### Calculated band gaps of crystals that contain iodine

The table lists band gaps for 10 crystals that contain iodine, calculated with revPBE in GPAW 26.7.0. Structures: relaxed with PBE prior to the calculations reported here. The mean atomic mass is not a calculated result. It follows from the chemical formula. As a rule, revPBE gives band gaps smaller than those measured. These results do not indicate whether every crystal listed can be made. Some of them exist only on paper.

```
crystal              band gap (eV)  mean atomic mass (u)
Cs2RbPb3I9 (P-3m1)           1.468                 141.0
RbNiI3 (P6_3/mmc)            0.486                 105.0
Cs2AlCuI6 (P4/mmm)           0.000                 111.8
Cs2SnI4Br2 (I4/mmm)          0.501                 116.9
Cs2NaPb3I9 (P-3m1)           1.511                 136.8
K2SnI6 (P4/mnc)              0.730                 106.5
In2GeI3Cl3 (R3m)             0.197                  87.7
Cs2SnPbI6 (P4/mmm)           0.872                 135.3
Tl2GeI3Cl3 (R3m)             0.273                 107.6
InTlGeI3Cl3 (R3m)            0.264                  97.7
```

A larger band gap mostly goes with a higher mean atomic mass in this set. The tendency does not hold in every case. Compare RbNiI3 and Cs2AlCuI6: the former has the larger band gap (0.486 eV against 0.000 eV), but its mean atomic mass is lower (105.0 u against 111.8 u). Of all entries, Cs2NaPb3I9 has the largest band gap, 1.511 eV, and Cs2AlCuI6 the smallest band gap, 0.000 eV.